Results for crystals of space group R3m: effective hole mass, mean nearest-neighbour distance and band gap

Below are effective hole mass, mean nearest-neighbour distance and band gap for 11 crystals of space group R3m, as obtained from calculations with LDA in SIESTA.

| crystal | hole mass (mₑ) | mean nearest-neighbour distance (Å) | band gap (eV) |
|---|---|---|---|
| YScIn2N4 | 0.4 | 2.2963 | 1.00 |
| Sc2Te2Se | 0.2 | 2.7470 | 0.35 |
| Hf2BrN2Cl | 1.0 | 2.3142 | 1.83 |
| Al3Ga2AsP4 | 0.3 | 2.3627 | 1.27 |
| Zn5Te4Se | 0.2 | 2.5394 | 0.82 |
| Zn3AlInO6 | 1.1 | 1.9314 | 1.60 |
| Ga4InAs2P3 | 0.1 | 2.3799 | 0.76 |
| Cd2SnPb2S5 | 0.4 | 2.7807 | 0.49 |
| Al2AsP | 0.3 | 2.3845 | 1.28 |
| Al4GaN5 | 0.7 | 1.8830 | 2.86 |
| MgPbSe2 | 0.6 | 2.6509 | 1.08 |

A larger effective hole mass mostly goes with a larger band gap in this table. Compared with Al3Ga2AsP4, YScIn2N4 has a larger effective hole mass (0.4 mₑ against 0.3 mₑ) but a smaller band gap (1.00 eV against 1.27 eV), contrary to the tendency. Mean effective hole mass: 0.2 mₑ for the 3 crystals that contain phosphorus, 0.6 mₑ for the remaining ones. The effective hole mass ranges from 0.1 mₑ for Ga4InAs2P3 to 1.1 mₑ for Zn3AlInO6.